Volume per atom and density of crystals of space group I4/mmm: calculated values

The table lists the volume per atom and density of 17 crystals of space group I4/mmm, which I calculated with r2SCAN+D3(BJ)-ATM in the unnamed plane-wave code. I list the mean atomic mass for reference. It comes from the formula, not from the calculations.

```
crystal       volume per atom (Å³)  density (g/cm³)  mean atomic mass (u)
Ba3Zr2Te7                     37.3            5.524                 124.0
Ba3Hf2Te7                     36.8            6.253                 138.5
La3Te2S                       31.1            6.271                 117.3
Ca4Bi2O                       26.0            5.414                  84.9
In4Ag3                        21.6            8.604                 111.8
Ta5Te2                        21.2           12.999                 165.7
SrCu2S2                       17.5            5.286                  55.8
Ba2ZrO4                       16.8            6.061                  61.4
Pt2Ge                         16.5           15.547                 154.3
BaO2                          16.5            5.696                  56.4
Sr2ZnCu2S2O2                  15.5            5.521                  51.5
VAl3                          14.3            3.835                  33.0
Ti2N2O                        14.0            3.313                  27.9
MoSi2                         13.2            6.365                  50.7
LiAgO                         13.0            5.576                  43.6
AlCu8                         11.6            8.522                  59.5
Mg3Zn2O5                       9.4            5.013                  28.4
```

Of all entries, Ba3Zr2Te7 shows the largest volume per atom, at 37.3 Å³, while the smallest volume per atom belongs to Mg3Zn2O5, at 9.4 Å³. Most crystals with a higher mean atomic mass also have a larger volume per atom. Compared with Ca4Bi2O, Pt2Ge has a higher mean atomic mass (154.3 u against 84.9 u) and still a volume per atom that is smaller (16.5 Å³ against 26.0 Å³). Averaged over the 4 crystals that contain tellurium, the volume per atom is 31.6 Å³, against 15.8 Å³ for the rest.